Density of states near the Fermi level and net spin moment per atom of films that contain titanium

Using VASP with r2SCAN+rVV10, the density of states near the Fermi level and net spin moment per atom were calculated for 6 films that contain titanium. The table shows the results. Structures were not relaxed with the method used here but earlier, with PBEsol.

\begin{tabular}{lrrrr}
\hline
crystal & crystal structure & film & DOS within 0.2 eV of the Fermi level (states/eV per atom) & net moment per atom (μB) \\
\hline
TiFeRu2(110) & – & 9 Å, Fe at the surface & 0.586 & 0.968 \\
Hf2Ti9In(0001) & – & 7 Å, Hf at the surface & 1.207 & 0.575 \\
TiVSi2(100) & – & 7 Å, V at the surface & 0.832 & 0.430 \\
TiTaSiGe(11-20) & – & 7 Å, Ge at the surface & 0.591 & 0.133 \\
TiTaO4(010) & Cmmm & 10.1 Å & 0.347 & 0.120 \\
TiNi2W(110) & P4/mmm & 3.7 Å & 1.085 & 0.000 \\
\hline
\end{tabular}

Sorting by net spin moment per atom does not bring the density of states near the Fermi level into any recognisable order for this set.